Below are 7 crystals that contain nitrogen. Their effective hole mass, maximum zone-centre phonon frequency without LO shift and minimum direct gap come from PBE calculations run in the unnamed plane-wave code.

| crystal | structure | hole mass (mₑ) | max. phonon at Γ, no LO shift (cm⁻¹) | minimum direct gap (eV) |
|---|---|---|---|---|
| YSc2Al2N5 | R3m | 0.433 | 690 | 1.3 |
| Y2ScAlN4 | R-3m | 0.409 | 627 | 1.3 |
| ScBN2 | P3m1 | 0.683 | 1103 | 2.5 |
| Si3N4 | P6_3/m | 1.036 | 1027 | 4.5 |
| La2Si3N4O3 | P-42_1m | 1.456 | 986 | 3.1 |
| GaN | rock salt | 0.651 | 211 | 2.4 |
| Y2ScGaN4 | R-3m | 0.556 | 589 | 1.5 |

The effective hole mass ranges from 0.409 mₑ for Y2ScAlN4 up to 1.456 mₑ for La2Si3N4O3. Crystals with a larger minimum direct gap mostly have a larger effective hole mass as well, though not in every case. Compare Si3N4 and La2Si3N4O3: the minimum direct gap is 4.5 eV for Si3N4 and 3.1 eV for La2Si3N4O3, while the effective hole mass is 1.036 mₑ and 1.456 mₑ. So here the larger minimum direct gap goes with the smaller effective hole mass.